What follows is a table of 12 crystals that contain silicon. The volume per atom, formation energy and density given for each were calculated in SIESTA with revPBE.

<table>
<tr><th>crystal</th><th>volume per atom (Å³)</th><th>formation energy (eV/atom)</th><th>density (g/cm³)</th></tr>
<tr><td>Ni2PtRuSi2Ge2 (P1)</td><td>14.597</td><td>-0.4056</td><td>8.745</td></tr>
<tr><td>TiPdPt2Si4 (Pm)</td><td>15.686</td><td>-0.5435</td><td>8.691</td></tr>
<tr><td>Co3IrSi4 (R3)</td><td>11.810</td><td>-0.5461</td><td>8.460</td></tr>
<tr><td>Ru4Si3Ge (R3)</td><td>13.853</td><td>-0.5034</td><td>8.408</td></tr>
<tr><td>YRu3Si2 (P6/mmm)</td><td>16.466</td><td>-0.6253</td><td>7.535</td></tr>
<tr><td>HfTiSi2Ge2 (F222)</td><td>16.544</td><td>-0.4066</td><td>7.156</td></tr>
<tr><td>SiSn (Imm2)</td><td>28.532</td><td>0.1691</td><td>4.272</td></tr>
<tr><td>Si3Ge3C2 (R3m)</td><td>16.878</td><td>0.4928</td><td>4.011</td></tr>
<tr><td>Ti3NiSi8 (Cmmm)</td><td>15.943</td><td>-0.2443</td><td>3.706</td></tr>
<tr><td>SiGe (Imm2)</td><td>22.728</td><td>0.0348</td><td>3.679</td></tr>
<tr><td>Si2GeC (P3m1)</td><td>15.937</td><td>0.3950</td><td>3.668</td></tr>
<tr><td>SnSiO4 (F-43m)</td><td>23.661</td><td>-1.6234</td><td>2.466</td></tr>
</table>

- As a broad tendency, the crystals with the larger volume per atom are those with the lower density, but the tendency admits exceptions.
- The tendency does not hold for SiSn and Si2GeC. Here the crystal with the larger volume per atom, SiSn (28.532 Å³ against 15.937 Å³), has the higher density: 4.272 g/cm³ against 3.668 g/cm³.
- One might expect SiSn, with its larger volume per atom, to be the less dense crystal. It is the denser one because its mean atomic mass is 73.40 u, against 35.20 u for Si2GeC, and density is this mass divided by the volume per atom.
- Another departure concerns Ni2PtRuSi2Ge2 and Co3IrSi4. Although Ni2PtRuSi2Ge2 has the larger volume per atom of the two, 14.597 Å³ as opposed to 11.810 Å³, it shows the higher density: 8.745 g/cm³ against 8.460 g/cm³ for Co3IrSi4.
- Density is the mean atomic mass divided by the volume per atom. For Ni2PtRuSi2Ge2 the volume per atom is larger than for Co3IrSi4, but the mean atomic mass is also larger, 76.87 u against 60.17 u, and by enough to make Ni2PtRuSi2Ge2 the denser crystal.